Formation energy and band gap of crystals that contain oxygen

For 10 crystals that contain oxygen, the table gives formation energy and band gap as calculated with PBE in VASP.

<table>
<tr><th>crystal</th><th>formation energy (eV/atom)</th><th>band gap (eV)</th></tr>
<tr><td>LaSc2AlO6 (R3)</td><td>-3.281</td><td>4.19</td></tr>
<tr><td>TaNbP2O10 (P4mm)</td><td>-2.545</td><td>3.22</td></tr>
<tr><td>Sc4Zr2TiO12 (R-3)</td><td>-3.351</td><td>3.04</td></tr>
<tr><td>PbTiO3 (Imma)</td><td>-2.302</td><td>1.58</td></tr>
<tr><td>Hf2GeO6 (Immm)</td><td>-2.590</td><td>0.80</td></tr>
<tr><td>ScCd2SbO6 (Fm-3m)</td><td>-1.601</td><td>0.00</td></tr>
<tr><td>MoO3 (ReO3 type)</td><td>-1.885</td><td>0.00</td></tr>
<tr><td>MnNiO2 (P4/mmm)</td><td>-0.956</td><td>0.00</td></tr>
<tr><td>SrCaTaVO6 (Pmmm)</td><td>-2.844</td><td>0.00</td></tr>
<tr><td>Re2MoO9 (P4/mmm)</td><td>-1.711</td><td>0.00</td></tr>
</table>

As a rule, where the formation energy is higher, the band gap is smaller. One exception is PbTiO3. Its formation energy is higher than that of SrCaTaVO6, -2.302 eV/atom against -2.844 eV/atom, but its band gap is larger, 1.58 eV against 0.00 eV.